Calculated effective hole mass, density and minimum direct gap of crystals of four elements

Values of effective hole mass, density and minimum direct gap are given for 8 crystals of four elements. They were obtained from PBEsol+D3 calculations run in SIESTA 5.4.2.

```
crystal             hole mass (mₑ)  density (g/cm³)  minimum direct gap (eV)
KLaSn2O6 (I-42m)             1.288             6.34                    1.380
MgZnCdS3 (P3m1)              0.480             3.77                    1.873
KAg2PS4 (I-42m)              0.432             4.06                    1.314
MgZn4SeS4 (R3m)              0.424             4.02                    1.869
Mg2HgSe2S (I-4m2)            0.365             4.81                    1.274
Mg2HgTe2Se (I-4m2)           0.259             5.22                    0.996
Al3SbAsP (P3m1)              0.249             3.56                    0.693
AlIn4AsP4 (Cm)               0.166             4.59                    0.872
```

Of the crystals listed, MgZnCdS3 has the largest minimum direct gap (1.873 eV) and Al3SbAsP the smallest (0.693 eV). Crystals with a larger effective hole mass tend to have a larger minimum direct gap. An exception is KLaSn2O6: its effective hole mass is larger than that of MgZnCdS3 (1.288 mₑ against 0.480 mₑ), yet its minimum direct gap is smaller (1.380 eV against 1.873 eV). Although KAg2PS4 and MgZn4SeS4 nearly agree in effective hole mass, at 0.432 mₑ and 0.424 mₑ, their values of minimum direct gap are distinct: 1.314 eV and 1.869 eV. Within the table, the 4 crystals that contain sulfur show a mean minimum direct gap of 1.583 eV, compared with 0.985 eV for those that do not.